### Defect formation energy and maximum shift of a host atom for point defects in crystals that contain platinum

Here are defect formation energy and maximum shift of a host atom for 11 point defects in crystals that contain platinum. The calculations used SevenNet-0 and were carried out in SevenNet.

| crystal | crystal structure | defect | defect formation energy (eV) | max. shift of a host atom (Å) |
|---|---|---|---|---|
| ScPtSb | half-Heusler | Sc vacancy, cell of 23 atoms | 3.06 | 0.0 |
| FeNi6Pt | P4/mmm | Ni vacancy (next to 8 Ni and 4 Pt), cell of 31 atoms | 0.73 | 0.1 |
| Co2NiPt | P4/mmm | C interstitial, cell of 33 atoms | 0.58 | 0.1 |
| NiPtMo | Imm2 | Mo-on-Ni antisite, cell of 27 atoms | 0.52 | 0.1 |
| FePt | P4/mmm | B interstitial, +1.6% biaxial strain in the (001) plane, cell of 33 atoms | 0.00 | 0.1 |
| Ti2Pt2SiGe | P-4m2 | Pt vacancy (next to 4 Ge and 4 Ti), cell of 23 atoms | 2.37 | 0.2 |
| Pt4Ru | I4/mmm | Pt vacancy (next to 8 Pt and 4 Ru), cell of 24 atoms | 1.20 | 0.2 |
| PtRu | P4/mmm | O interstitial, cell of 33 atoms | 0.78 | 0.3 |
| PtSi | Pnma | Si-on-Pt antisite, cell of 32 atoms | 3.32 | 0.3 |
| Pd2PtIrSi4 | Pm | O interstitial, cell of 33 atoms | -1.18 | 0.5 |
| CdPtF6 | R-3 | Pt vacancy, cell of 31 atoms | 9.32 | 0.6 |

The maximum shifts of a host atom and the defect formation energies in this table are not clearly related. The defect formation energy ranges from -1.18 eV for the O interstitial in Pd2PtIrSi4 to 9.32 eV for the Pt vacancy in CdPtF6. Only neutral defects are included. The reservoir for exchanged atoms is the pure elements.